For 11 crystals of two elements, the density of states near the Fermi level, formation energy, density and mean nearest-neighbour distance were computed with PBEsol, using GPAW. The results are given in the table.

| crystal | structure | DOS within 0.2 eV of the Fermi level (states/eV per atom) | formation energy (eV/atom) | density (g/cm³) | mean nearest-neighbour distance (Å) |
|---|---|---|---|---|---|
| YS | NiAs type | 0.6 | -2.043 | 4.83 | 2.760 |
| MnSi | NiAs type | 0.9 | -0.399 | 6.09 | 2.363 |
| TiGe2 | Fddd | 0.4 | -0.528 | 6.89 | 2.607 |
| InAs | rock salt | 0.6 | -0.061 | 7.02 | 2.821 |
| NbB | Cmcm | 0.2 | -0.859 | 7.70 | 2.134 |
| FeGe2 | I4/mcm | 0.5 | -0.176 | 8.06 | 2.492 |
| In3Ag | I4/mmm | 0.4 | 0.045 | 8.40 | 3.153 |
| FeNi | Pmm2 | 0.9 | -0.011 | 8.71 | 2.460 |
| PtSe | rock salt | 0.5 | -0.041 | 12.86 | 2.606 |
| PtRh3 | Cu3Au type | 1.6 | -0.005 | 14.97 | 2.703 |
| AgW3 | Fm-3m | 1.2 | 0.664 | 17.19 | 2.745 |

AgW3 has the highest density in the table (17.19 g/cm³), and YS the lowest (4.83 g/cm³). Crystals with a higher density mostly have a higher formation energy as well, though this is a tendency and not a strict rule. Compare NbB with MnSi. Although NbB has the higher density (7.70 g/cm³ versus 6.09 g/cm³), its formation energy of -0.859 eV/atom is lower than the -0.399 eV/atom of MnSi.